### Calculated band gaps for crystals that contain aluminium

The values of band gaps shown here for 11 crystals that contain aluminium come from PBE+U calculations carried out in GPAW. The crystal structures were relaxed beforehand with PBEsol. No calculation is needed for the mean atomic mass, which is fixed by the chemical formula.

```
crystal       structure  band gap (eV)  mean atomic mass (u)
AlRuBi2O6           R-3           0.00                    64
La2AlRuO6        P4/mmm           0.00                    50
La2AlBiO6        P4/mmm           0.00                    61
AlFeBi2O6          C2/m           0.00                    60
Al3Ga2CuO8           Cm           0.41                    29
AlInCu2W4O16         C2           1.21                    53
NbAlO4            I-4m2           1.77                    31
LiAlSn2O6            R3           2.48                    37
NaLiAlCoO4           Cm           2.93                    22
Li2AlCoO4          C2/m           2.97                    20
KNa2AlF6          Fm-3m           5.34                    23
```

- Taking only the 3 crystals that contain bismuth, the mean band gap is 0.00 eV. For the others it is 2.14 eV.
- There is a general tendency here: where the band gap is larger, the mean atomic mass is usually lower.
- This does not hold for LiAlSn2O6 and Al3Ga2CuO8. The band gap of LiAlSn2O6 is larger (2.48 eV against 0.41 eV), but its mean atomic mass of 37 u is higher than the 29 u of Al3Ga2CuO8.